# Computed maximum zone-centre phonon frequency without LO shift, volume per atom and Fermi velocity across crystals of space group P4mm

The table below lists the maximum zone-centre phonon frequency without LO shift, volume per atom and Fermi velocity of 7 crystals of space group P4mm, all calculated with PBEsol in VASP.

| crystal | max. phonon at Γ, no LO shift (cm⁻¹) | volume per atom (Å³) | mean Fermi velocity (×10⁵ m/s) |
|---|---|---|---|
| GaInSbAs | 202.7 | 25.2 | 8.2 |
| ZnAlIn | 271.9 | 19.8 | 9.7 |
| Nb2CuAg | 200.8 | 16.1 | 3.5 |
| TiTaAlRu | 290.8 | 15.6 | 2.5 |
| CdCoIrSi | 383.6 | 13.5 | 4.0 |
| ScVMnCo | 353.0 | 13.0 | 2.4 |
| AlCuO2 | 830.3 | 10.4 | 1.7 |

There is a rough trend that the volume per atom is smaller where the maximum zone-centre phonon frequency without LO shift is higher. The trend breaks for GaInSbAs and Nb2CuAg. GaInSbAs has a maximum zone-centre phonon frequency without LO shift of 202.7 cm⁻¹ and Nb2CuAg one of 200.8 cm⁻¹, yet the volume per atom is 25.2 Å³ for GaInSbAs and 16.1 Å³ for Nb2CuAg, so larger for GaInSbAs. The maximum zone-centre phonon frequency without LO shift hardly differs between GaInSbAs (202.7 cm⁻¹) and Nb2CuAg (200.8 cm⁻¹). The volume per atom does, though: 25.2 Å³ for GaInSbAs, 16.1 Å³ for Nb2CuAg.